## Net spin moment per atom and degree of spin polarisation near the Fermi level for a set of crystals that contain magnesium

We calculated the net spin moment per atom and degree of spin polarisation near the Fermi level for 9 crystals that contain magnesium and collected the results in the table below. The method was r2SCAN, and the program was VASP 6.6.1. The structures used here came from an earlier relaxation with PBEsol.

| crystal | structure | net moment per atom (μB) | degree of spin polarisation (%) |
|---|---|---|---|
| Ca2MgOsO6 | Fm-3m | 0.200 | 100 |
| MgCuO2 | Pmn2_1 | 0.250 | 96 |
| MgCoO2 | P4/mmm | 0.378 | 50 |
| Mg2CdCuO4 | Pm | 0.125 | 100 |
| Mg2Fe3Co3C2 | P4mm | 0.922 | 18 |
| Sr2MgOsO6 | Fm-3m | 0.200 | 100 |
| Mg4ReN4 | P-43m | 0.335 | 53 |
| Mg3CuS4 | P-6m2 | 0.125 | 94 |
| CeLuMgGe2 | Cmmm | 0.159 | 63 |

As a rule, a higher degree of spin polarisation near the Fermi level went along with a smaller net spin moment per atom in this table. The rule was a tendency, and it had exceptions. The trend did not hold for every pair. Ca2MgOsO6 had the higher degree of spin polarisation near the Fermi level (100 % against 94 %), yet its net spin moment per atom (0.200 μB) was larger than that of Mg3CuS4 (0.125 μB). The 3 crystals that contain copper had a mean degree of spin polarisation near the Fermi level of 97 %. For the other crystals the mean was 64 %.